## Density of states near the Fermi level and Fermi velocity computed for a set of crystals of four elements

The density of states near the Fermi level and Fermi velocity given here for 6 crystals of four elements are results of PBEsol+D3(BJ) calculations run in GPAW. The structures were not relaxed with the method used here but with PBE. The mean atomic mass column is derived from the formula, not from the calculations.

| crystal | structure | DOS within 0.2 eV of the Fermi level (states/eV per atom) | mean atomic mass (u) | mean Fermi velocity (×10⁵ m/s) |
|---|---|---|---|---|
| AlInSbP | R3m | 0.42 | 74 | 8.18 |
| MgCuBiBr | P4/mmm | 0.55 | 94 | 4.79 |
| MgCuAsBr | P4/mmm | 0.60 | 61 | 4.46 |
| MgCuPBr | P4/mmm | 0.62 | 50 | 4.18 |
| AlInSbAs | R3m | 0.47 | 85 | 7.71 |
| MgCuSbBr | P4/mmm | 0.61 | 72 | 4.42 |

- Of all entries, AlInSbP has the highest Fermi velocity (8.18 ×10⁵ m/s) and MgCuPBr the lowest Fermi velocity (4.18 ×10⁵ m/s).
- Without exception, the crystal ranked highest in the Fermi velocity ranks lowest in the density of states near the Fermi level, and so on down the list.
- Crystals that contain antimony, 3 in number, have a mean Fermi velocity of 6.77 ×10⁵ m/s, while the rest average 4.48 ×10⁵ m/s.